Here I have collected mean nearest-neighbour distance, surface energy and band gap for 10 films with (110) faces that contain lead. All values were calculated with PBE, using VASP 6.6.1.

| crystal | crystal structure | film | mean nearest-neighbour distance (Å) | surface energy (J/m²) | band gap (eV) |
|---|---|---|---|---|---|
| PbSe(110) | rock salt | 10.9 Å | 2.988 | 0.41 | 0.1 |
| LiPb(110) | CsCl type | 7.4 Å | 3.078 | 0.45 | 0.0 |
| MgPb(110) | P4/mmm | 13.1 Å | 3.211 | 0.44 | 0.0 |
| AgPb(110) | CsCl type | 12.9 Å | 3.102 | 0.39 | 0.0 |
| PbTe(110) | rock salt | 13.9 Å | 3.100 | 0.24 | 0.9 |
| GePb(110) | zinc blende | 9.1 Å | 2.785 | 0.48 | 0.0 |
| Pb2SeS(110) | P4/mmm | 12.2 Å | 2.805 | 0.15 | 1.2 |
| Mg2Pb(110) | antifluorite | 19.6 Å | 2.971 | 0.48 | 0.0 |
| MgPb2Te2Se(110) | I4mm | 12.6 Å | 2.887 | 0.12 | 0.6 |
| PbS(110) | rock salt | 8.5 Å | 2.755 | 0.24 | 1.4 |

Crystals with a larger band gap tend to have a lower surface energy, though not in every case. Compare PbS(110) and MgPb2Te2Se(110): band gap 1.4 eV and 0.6 eV, surface energy 0.24 J/m² and 0.12 J/m². Here the crystal with the larger band gap has the higher surface energy, against the trend.